**Computed density and lattice parameter a of crystals of space group Pm-3m**

This file holds density and lattice parameter a for 10 crystals of space group Pm-3m. The values come from r2SCAN-L calculations run in VASP. Note on mean atomic mass: it is derived from the formula alone.

| crystal | density (g/cm³) | a (Å) | mean atomic mass (u) |
|---|---|---|---|
| Mg3CuO4 | 4.5 | 4.20 | 25.1 |
| MgCu3O4 | 6.2 | 4.21 | 34.9 |
| Sc3AlO | 3.5 | 4.37 | 35.6 |
| Ti3AlN | 4.4 | 4.11 | 36.9 |
| Al4TeS3 | 3.5 | 5.37 | 41.5 |
| Ti3TaC4 | 7.4 | 4.37 | 46.6 |
| Sc3InO | 5.1 | 4.44 | 53.1 |
| Al4Te3S | 4.7 | 5.70 | 65.3 |
| Cd8Cu3Pt | 8.4 | 6.32 | 107.1 |
| Cd8CuPt3 | 9.8 | 6.41 | 129.0 |

As a rule of thumb, a larger lattice parameter a comes with a higher mean atomic mass in this table. Some crystals do not follow it. The trend does not hold for MgCu3O4 and Ti3AlN. Lattice parameter a: 4.21 Å for MgCu3O4, 4.11 Å for Ti3AlN. Mean atomic mass: 34.9 u for MgCu3O4, 36.9 u for Ti3AlN. So MgCu3O4 has the larger lattice parameter a, but its mean atomic mass is lower. The lattice parameter a is largest for Cd8CuPt3 and smallest for Ti3AlN. The values are 6.41 Å and 4.11 Å. 4 crystals in the table contain oxygen. Their mean lattice parameter a is 4.30 Å, against 5.38 Å for the rest.